Results for films with (001) faces: ionisation energy, band gap and electron affinity

I ran HSE06 calculations in Quantum ESPRESSO for 8 films with (001) faces, and the table gives the resulting ionisation energy, band gap and electron affinity. The crystal structures had been relaxed with PBEsol before these calculations.

\begin{tabular}{lrrrrr}
\hline
crystal & crystal structure & film & ionisation energy (eV) & band gap (eV) & electron affinity (eV) \\
\hline
CsCl(001) & rock salt & 6.9 Å & 6.64 & 5.8 & 0.86 \\
RbCl(001) & rock salt & 13.1 Å & 6.94 & 6.0 & 0.94 \\
Ba2Cl3F(001) & – & 9 Å, F at the surface & 6.99 & 6.0 & 1.01 \\
CsBr(001) & rock salt & 14.4 Å & 6.40 & 5.3 & 1.08 \\
CaS(001) & rock salt & 8.5 Å & 5.43 & 3.6 & 1.85 \\
Cu2S(001) & – & 8 Å, Cu at the surface & 5.24 & 2.1 & 3.10 \\
Si(001) & diamond & 5.4 Å, H-capped & 5.87 & 2.8 & 3.12 \\
TiO2(001) & – & 7 Å, Ti at the surface & 6.61 & 3.1 & 3.52 \\
\hline
\end{tabular}

A close pair in ionisation energy was CsCl(001) and TiO2(001), at 6.64 eV and 6.61 eV. Their band gap was not close at all: 5.8 eV and 3.1 eV. There was a general tendency for a higher ionisation energy to go with a larger band gap. This did not hold for Si(001) compared with CaS(001). With a higher ionisation energy of 5.87 eV against 5.43 eV, Si(001) still had a smaller band gap, 2.8 eV against 3.6 eV.